The band gap and density of crystals that contain arsenic

The table lists 6 crystals that contain arsenic. For each one it gives the band gap and density. All values were calculated with r2SCAN+rVV10 in the unnamed code.

```
crystal           band gap (eV)  density (g/cm³)
GaAs (rock salt)            0.0             6.43
BaPbAsCl (Pmm2)             0.0             5.82
GaIn6As7 (R3)               0.2             5.59
As4SeS (P-3m1)              0.0             5.28
CdSiAs2 (I-42d)             1.1             5.09
AsH5C4SO4 (P-1)             3.0             2.10
```

There is a clear trend. A larger band gap tends to come with a lower density. A few crystals may break it. Not every crystal fits. GaIn6As7 has a larger band gap than As4SeS, 0.2 eV against 0.0 eV. Yet its density is higher, 5.59 g/cm³ against 5.28 g/cm³.